### Calculated values of minimum direct gap and mean nearest-neighbour distance for crystals of four elements

The following table gives the minimum direct gap and mean nearest-neighbour distance for 13 crystals of four elements. These values come from LDA calculations carried out in the unnamed plane-wave code. The mean atomic mass follows from the formula alone and does not depend on the calculations.

```
crystal        structure  mean atomic mass (u)  minimum direct gap (eV)  mean nearest-neighbour distance (Å)
Cs2Nb2I3Br3         Amm2                   107                    0.855                                 2.86
Y4Te4SeS            Imm2                    98                    0.803                                 2.85
Ga4Hg11P4Cl16       C2/m                    91                    2.376                                 2.26
TaPb2BiO6           Amm2                    90                    1.593                                 2.05
Zn2HgSeS2             Cm                    79                    0.686                                 2.34
CaZr2PbO6           Pmm2                    53                    3.295                                 2.09
LaLuNb2O8             C2                    52                    3.666                                 1.95
BaHfTi2O7           Imma                    48                    2.572                                 1.99
Ca2HfSnO6           C2/m                    47                    4.160                                 2.09
SrCaSn2O6          I-42m                    46                    2.379                                 2.12
NaLaZr2O6           Amm2                    44                    3.567                                 2.11
Al2InBP4             R3m                    38                    0.338                                 2.23
SrZrAl2O6          I-42m                    33                    2.844                                 1.96
```

The mean nearest-neighbour distance spans from 1.95 Å for LaLuNb2O8 to 2.86 Å for Cs2Nb2I3Br3. Crystals with a larger mean nearest-neighbour distance tend to have a smaller minimum direct gap. Ca2HfSnO6 departs from this trend. Its mean nearest-neighbour distance is larger than that of SrZrAl2O6 (2.09 Å against 1.96 Å), yet its minimum direct gap is larger (4.160 eV against 2.844 eV). Calculations of this kind do not show whether all of these crystals can be made, and some exist only on paper.